# Volume per atom and formation energy across crystals of space group C2/m

Here we report the volume per atom and formation energy for 14 crystals of space group C2/m, all calculated with r2SCAN+D3(BJ) using VASP 6.6.1.

\begin{tabular}{lrr}
\hline
crystal & volume per atom (Å³) & formation energy (eV/atom) \\
\hline
AlB3P4 & 16.3 & -0.025 \\
ZrHfSe3S & 24.6 & -1.647 \\
AlB3As4 & 15.7 & 0.006 \\
Ga6Te7Se2 & 25.4 & -0.287 \\
BiI & 40.9 & -0.514 \\
H4C9N2O & 9.5 & -0.070 \\
GaInS2 & 23.9 & -0.765 \\
NbSbSe4 & 25.8 & -0.584 \\
Sn2SeS3 & 23.8 & -0.539 \\
Sb2Se5 & 32.6 & -0.103 \\
HfTiSe3S & 22.9 & -1.507 \\
AlB3N4 & 9.8 & -1.064 \\
Zr2HfTaSe8 & 24.4 & -1.379 \\
VMoS4 & 17.4 & -1.042 \\
\hline
\end{tabular}

ZrHfSe3S shows the lowest formation energy (-1.647 eV/atom), while AlB3As4 shows the highest (0.006 eV/atom). The formation energy varies without any clear dependence on the volume per atom. The 3 crystals that contain hafnium have a mean formation energy of -1.511 eV/atom. The others average -0.453 eV/atom. The series AlB3N4 -1.064 eV/atom, AlB3P4 -0.025 eV/atom, AlB3As4 0.006 eV/atom replaces one element by the next one down its group, and the formation energy grows at every step.